Crystals that contain aluminium: density and mean nearest-neighbour distance

We calculate the density and mean nearest-neighbour distance of 17 crystals that contain aluminium with PET-OMAD-S, using UPET, and collect the results below. The mean atomic mass column reflects the formula of each crystal, not a computed value.

```json
[
  {"crystal": "LiAlS2", "structure": "Pmmm", "mean atomic mass (u)": 25, "density (g/cm³)": 1.958, "mean nearest-neighbour distance (Å)": 2.3625},
  {"crystal": "AlGa2InP4", "structure": "P222_1", "mean atomic mass (u)": 51, "density (g/cm³)": 3.923, "mean nearest-neighbour distance (Å)": 2.3851},
  {"crystal": "Al3In2As3P2", "structure": "Cm", "mean atomic mass (u)": 60, "density (g/cm³)": 4.172, "mean nearest-neighbour distance (Å)": 2.4292},
  {"crystal": "TiNbAl4", "structure": "Amm2", "mean atomic mass (u)": 41, "density (g/cm³)": 4.313, "mean nearest-neighbour distance (Å)": 2.7183},
  {"crystal": "YAlN2", "structure": "P-4m2", "mean atomic mass (u)": 36, "density (g/cm³)": 4.321, "mean nearest-neighbour distance (Å)": 2.0236},
  {"crystal": "Al4GaSb5", "structure": "R3m", "mean atomic mass (u)": 79, "density (g/cm³)": 4.502, "mean nearest-neighbour distance (Å)": 2.6579},
  {"crystal": "Sc6Al3GaN10", "structure": "Amm2", "mean atomic mass (u)": 28, "density (g/cm³)": 4.532, "mean nearest-neighbour distance (Å)": 2.1207},
  {"crystal": "AlGa3As3P", "structure": "Cm", "mean atomic mass (u)": 61, "density (g/cm³)": 4.623, "mean nearest-neighbour distance (Å)": 2.4053},
  {"crystal": "GaAlN2", "structure": "P-6m2", "mean atomic mass (u)": 31, "density (g/cm³)": 4.956, "mean nearest-neighbour distance (Å)": 1.9154},
  {"crystal": "AlGa3Sb4", "structure": "Amm2", "mean atomic mass (u)": 90, "density (g/cm³)": 5.235, "mean nearest-neighbour distance (Å)": 2.6470},
  {"crystal": "Lu2Al8Co", "structure": "P4/mmm", "mean atomic mass (u)": 57, "density (g/cm³)": 5.551, "mean nearest-neighbour distance (Å)": 2.7030},
  {"crystal": "TiTaAl2", "structure": "Pmmm", "mean atomic mass (u)": 71, "density (g/cm³)": 7.328, "mean nearest-neighbour distance (Å)": 2.7827},
  {"crystal": "Zr4AlPb", "structure": "P-6m2", "mean atomic mass (u)": 100, "density (g/cm³)": 7.833, "mean nearest-neighbour distance (Å)": 2.8703},
  {"crystal": "AlInBi2", "structure": "Pmmm", "mean atomic mass (u)": 140, "density (g/cm³)": 8.574, "mean nearest-neighbour distance (Å)": 3.0228},
  {"crystal": "Al2CuAu", "structure": "P2/m", "mean atomic mass (u)": 79, "density (g/cm³)": 8.836, "mean nearest-neighbour distance (Å)": 2.6351},
  {"crystal": "AlWN", "structure": "P4/nmm", "mean atomic mass (u)": 75, "density (g/cm³)": 10.288, "mean nearest-neighbour distance (Å)": 2.3155},
  {"crystal": "TaAl", "structure": "P4/mmm", "mean atomic mass (u)": 104, "density (g/cm³)": 10.584, "mean nearest-neighbour distance (Å)": 2.8027}
]
```

At 3.0228 Å, the mean nearest-neighbour distance of AlInBi2 is the largest in the set. GaAlN2 has the smallest, 1.9154 Å. Crystals with a larger mean nearest-neighbour distance mostly have a higher mean atomic mass as well. The trend fails for TiNbAl4 against AlWN: TiNbAl4 leads in mean nearest-neighbour distance (2.7183 Å against 2.3155 Å), but its mean atomic mass is lower (41 u against 75 u).